Data: effective hole mass, effective electron mass and density of 14 crystals of 5 elements, each value calculated in SIESTA with LDA.

| crystal | structure | hole mass (mₑ) | electron mass (mₑ) | density (g/cm³) |
|---|---|---|---|---|
| HfZnGeSnO6 | R3 | 2.338 | 0.64 | 7.442 |
| ZrHfTiGeO8 | I-4 | 1.868 | 2.09 | 7.025 |
| CaZrTiPbO6 | I-4 | 1.215 | 0.97 | 6.563 |
| YScAlInN4 | Pmm2 | 0.580 | 0.69 | 5.926 |
| MgZn2GaInO6 | Pm | 0.924 | 0.21 | 5.668 |
| KBaZrNbO6 | F-43m | 1.322 | 0.46 | 5.658 |
| Mg2Zn4Ga3InO12 | Pm | 0.909 | 0.22 | 5.517 |
| Mg2ZnHgTe3S | Pmm2 | 0.517 | 0.11 | 5.252 |
| AlGa3In4Se5S3 | Pm | 0.191 | 0.11 | 4.925 |
| TiZnCu2Se2S2 | Fmm2 | 0.785 | 1.07 | 4.887 |
| AlGaIn2As2P2 | P1 | 0.130 | 0.07 | 4.688 |
| AlGaIn2As2P2 | Pm | 0.111 | 0.06 | 4.687 |
| Al3GaIn4Se5S3 | Pm | 0.257 | 0.43 | 4.562 |
| Al2GaIn5As2P6 | Cm | 0.161 | 0.07 | 4.506 |

In the table, HfZnGeSnO6 has the highest density, at 7.442 g/cm³, and Al2GaIn5As2P6 has the lowest density, at 4.506 g/cm³. The effective hole mass and the density tend to rise together. Compare KBaZrNbO6 with YScAlInN4: the effective hole mass is 1.322 mₑ and 0.580 mₑ, so KBaZrNbO6 has the larger effective hole mass. The density of KBaZrNbO6 (5.658 g/cm³) is nevertheless lower than that of YScAlInN4 (5.926 g/cm³). Another counterexample: the effective hole mass is larger for TiZnCu2Se2S2 (0.785 mₑ) than for Mg2ZnHgTe3S (0.517 mₑ), whereas the density is lower for TiZnCu2Se2S2 (4.887 g/cm³) than for Mg2ZnHgTe3S (5.252 g/cm³). As a rule, LDA yields slightly smaller volumes than measured, and hence slightly higher densities.